### Ionisation energy, surface energy and mean nearest-neighbour distance across films that contain ruthenium

The numbers below are calculated, not measured. They give ionisation energy, surface energy and mean nearest-neighbour distance for 9 films that contain ruthenium, from PBEsol runs in VASP.

<table>
<tr><th>crystal</th><th>crystal structure</th><th>film</th><th>ionisation energy (eV)</th><th>surface energy (J/m²)</th><th>mean nearest-neighbour distance (Å)</th></tr>
<tr><td>RuPbO4(100)</td><td>P-42_1m</td><td>4.7 Å</td><td>5.43</td><td>0.506</td><td>1.8763</td></tr>
<tr><td>RuAs2(010)</td><td>Pnnm</td><td>15.4 Å</td><td>5.02</td><td>1.595</td><td>2.4104</td></tr>
<tr><td>RuSe2(001)</td><td>Pa-3</td><td>12.0 Å</td><td>5.02</td><td>1.186</td><td>2.4051</td></tr>
<tr><td>RuS2(110)</td><td>Pa-3</td><td>7.9 Å</td><td>4.85</td><td>2.110</td><td>2.2025</td></tr>
<tr><td>RuTe2(001)</td><td>Pa-3</td><td>9.6 Å</td><td>4.83</td><td>1.040</td><td>2.5616</td></tr>
<tr><td>RuAsN(100)</td><td>Pmn2_1</td><td>5.7 Å</td><td>4.76</td><td>1.544</td><td>1.9138</td></tr>
<tr><td>RuSbTe(001)</td><td>P2_1/c</td><td>6.1 Å</td><td>4.68</td><td>0.945</td><td>2.5295</td></tr>
<tr><td>BaRu2As2(101)</td><td>I4/mmm</td><td>3.9 Å</td><td>4.32</td><td>1.404</td><td>2.5896</td></tr>
<tr><td>TiRuTe(110)</td><td>half-Heusler</td><td>6.4 Å</td><td>4.04</td><td>1.524</td><td>2.5308</td></tr>
</table>

Crystals with a higher ionisation energy mostly have a smaller mean nearest-neighbour distance. It's a tendency, not a rule. RuAsN(100) and RuAs2(010) are a counterexample. With 5.02 eV against 4.76 eV, RuAs2(010) has the higher ionisation energy. But its mean nearest-neighbour distance is larger: 2.4104 Å, against 1.9138 Å for RuAsN(100). RuTe2(001) and RuSbTe(001) are another exception. RuTe2(001) has the higher ionisation energy, 4.83 eV against 4.68 eV. Still, its mean nearest-neighbour distance is larger, 2.5616 Å against 2.5295 Å. The mean ionisation energy is 4.52 eV for the 3 crystals that contain tellurium. For all others it is 4.90 eV.